Density and volume per atom for crystals that contain sulfur

Calculations with PBE in the unnamed code provided the density and volume per atom for the 10 crystals that contain sulfur in the following table. Mean atomic masses were obtained from the formulas, not from the calculations.

| crystal | mean atomic mass (u) | density (g/cm³) | volume per atom (Å³) |
|---|---|---|---|
| Mg2S (I4/mcm) | 26.9 | 2.2 | 20.2 |
| Mg2ZnS3 (Cmc2_1) | 35.0 | 2.6 | 22.1 |
| ZnS7 (P4mm) | 36.2 | 2.4 | 24.6 |
| Cd3SO2 (P3m1) | 66.9 | 5.7 | 19.6 |
| EuYS3 (cubic perovskite) | 67.4 | 4.0 | 27.8 |
| Zr3S2 (R-3c) | 67.6 | 5.7 | 19.8 |
| HfSnTeS3 (P-6m2) | 86.8 | 3.9 | 36.6 |
| La2S (P4/mmm) | 103.3 | 4.3 | 40.1 |
| SnPb2S3 (I4/mmm) | 104.9 | 6.6 | 26.5 |
| SnPb3S4 (R3m) | 108.6 | 6.7 | 27.0 |

- Where the density is higher, the mean atomic mass is in most cases higher too.
- Compared with HfSnTeS3, Cd3SO2 has the higher density (5.7 g/cm³ against 3.9 g/cm³), but its mean atomic mass, 66.9 u, is lower than the 86.8 u of HfSnTeS3.
- With a volume per atom of 36.6 Å³, against 19.6 Å³ for Cd3SO2, HfSnTeS3 ends up less dense even though its atoms weigh more.